Current results on volume per atom and bulk modulus for crystals that contain selenium

I have now computed volume per atom and bulk modulus for 11 crystals that contain selenium with PBEsol, running VASP 6.6.1, and the results are collected in the following table.

| crystal | volume per atom (Å³) | bulk modulus (GPa) |
|---|---|---|
| Mg2HgTe2Se (P3m1) | 31.290 | 40.30 |
| Pb2TeSe (P4/mmm) | 31.023 | 49.32 |
| Cd5Te2SeS2 (R3m) | 29.059 | 48.87 |
| RbInSe2 (R-3m) | 28.278 | 39.07 |
| ScInSe3 (P6_3/mmc) | 26.232 | 61.25 |
| ZnCd2HgSe3S (Pm) | 25.953 | 56.35 |
| GaInSe2 (Pmn2_1) | 23.719 | 34.81 |
| Na4Ag4Te2SeS (I4mm) | 22.515 | 38.02 |
| MgGeSe3 (R-3) | 22.247 | 61.69 |
| CuSeCN (R3m) | 19.222 | 47.71 |
| NaLiCu2Se2 (P4mm) | 17.302 | 36.93 |

I looked for a trend between bulk modulus and volume per atom but found none that is clear in these data. The volume per atom ranges from 17.302 Å³ for NaLiCu2Se2 to 31.290 Å³ for Mg2HgTe2Se.